Crystals that contain gallium: density of states near the Fermi level and Fermi velocity

This entry covers 15 crystals that contain gallium. Their density of states near the Fermi level and Fermi velocity were calculated with PBEsol, using Elk. Unlike the other columns, the mean atomic mass follows directly from the formula.

```
crystal               DOS within 0.2 eV of the Fermi level (states/eV per atom)  mean atomic mass (u)  mean Fermi velocity (×10⁵ m/s)
GaAuRe2 (P4/mmm)                                                           0.75                   160                            4.70
Ga2Pt (antifluorite)                                                       0.38                   112                           10.59
GaRh (CsCl type)                                                           0.42                    86                            4.71
GaRu (CsCl type)                                                           0.87                    85                            4.94
LiGa2Pt (Heusler)                                                          0.23                    85                           10.74
GaAs (rock salt)                                                           0.54                    72                            9.68
Li2GaPt (F-43m)                                                            0.33                    70                            8.76
ZrGaNi2 (Heusler)                                                          0.79                    70                            3.23
Ga2SbN (P3m1)                                                              0.39                    69                            5.71
GaCo (CsCl type)                                                           0.60                    64                            2.77
GaSbP2 (P-4m2)                                                             0.49                    63                            5.47
CaGa2 (R-3m)                                                               0.50                    60                            6.79
ScGaNi2 (Heusler)                                                          0.60                    58                            4.76
MgGaNi2 (Heusler)                                                          0.60                    53                            5.41
GaP (rock salt)                                                            0.53                    50                            8.38
```

In this table, the density of states near the Fermi level tends to be lower where the Fermi velocity is higher. GaRu and GaCo do not fit the tendency. The Fermi velocity is 4.94 ×10⁵ m/s for GaRu and 2.77 ×10⁵ m/s for GaCo. The density of states near the Fermi level is 0.87 states/eV per atom for GaRu and 0.60 states/eV per atom for GaCo, so the density of states near the Fermi level of GaRu is higher. The Fermi velocity hardly separates GaAuRe2 (4.70 ×10⁵ m/s) from GaRh (4.71 ×10⁵ m/s). The density of states near the Fermi level does, with 0.75 states/eV per atom against 0.42 states/eV per atom. Averaged over the 3 crystals that contain platinum, the density of states near the Fermi level is 0.31 states/eV per atom. Averaged over all others, it is 0.59 states/eV per atom.